Computed density of states near the Fermi level and mean nearest-neighbour distance across crystals that contain phosphorus

None of the values below were measured. The density of states near the Fermi level and mean nearest-neighbour distance of these 10 crystals that contain phosphorus were calculated with PBE in Quantum ESPRESSO. A word of caution: calculations like these do not show that each crystal can be made, and some have never existed outside of paper.

| crystal | DOS within 0.2 eV of the Fermi level (states/eV per atom) | mean nearest-neighbour distance (Å) |
|---|---|---|
| CuSnP2 (I-42d) | 0.520 | 2.3505 |
| In2SbP (R-3m) | 0.487 | 2.8537 |
| AlP (WC type) | 0.308 | 2.5647 |
| Rb4CuPBr3 (P-6m2) | 0.226 | 3.1374 |
| Cs2ZrAsP (Immm) | 1.141 | 2.9822 |
| Ba2NbPO6 (P4/mmm) | 0.063 | 2.1749 |
| InBBiP (Pmm2) | 0.481 | 2.2530 |
| InP (NiAs type) | 0.369 | 2.7843 |
| GaP (NiAs type) | 0.382 | 2.5895 |
| CaFeCoP2 (I-4m2) | 0.516 | 2.3703 |

No clear pattern links density of states near the Fermi level and mean nearest-neighbour distance among these crystals. Rb4CuPBr3 tops the list for mean nearest-neighbour distance with 3.1374 Å, while Ba2NbPO6 comes last with 2.1749 Å.